### Crystals of space group P4/nmm and their density and mean nearest-neighbour distance

The density and mean nearest-neighbour distance of 8 crystals of space group P4/nmm were calculated with PBEsol in GPAW 26.7.0, and the results are collected in the following table. The mean atomic mass listed in the table is obtained from the formula and does not depend on the calculations.

\begin{tabular}{lrrr}
\hline
crystal & density (g/cm³) & mean nearest-neighbour distance (Å) & mean atomic mass (u) \\
\hline
Ba2TeSe & 5.150 & 3.2942 & 120 \\
CaZn2Pb2 & 7.844 & 2.8643 & 117 \\
InBiTeO & 8.276 & 2.7321 & 117 \\
SrCdAsF & 5.954 & 2.6237 & 73 \\
ZrNF & 5.794 & 2.2163 & 41 \\
Na2BrCl & 2.791 & 2.8056 & 40 \\
NaZnP & 3.606 & 2.6365 & 40 \\
CaVSi & 3.330 & 2.6565 & 40 \\
\hline
\end{tabular}

A higher density is, for most entries, accompanied by a higher mean atomic mass. One exception concerns SrCdAsF and Ba2TeSe. The density is higher for SrCdAsF (5.954 g/cm³) than for Ba2TeSe (5.150 g/cm³), whereas the mean atomic mass is lower for SrCdAsF (73 u) than for Ba2TeSe (120 u). The volume per atom is 38.79 Å³ for Ba2TeSe and 20.50 Å³ for SrCdAsF. This difference is sufficient to make Ba2TeSe the less dense crystal even though its atoms are heavier, as density is the ratio of mean atomic mass to volume per atom. The highest density in the table belongs to InBiTeO (8.276 g/cm³), the lowest density to Na2BrCl (2.791 g/cm³).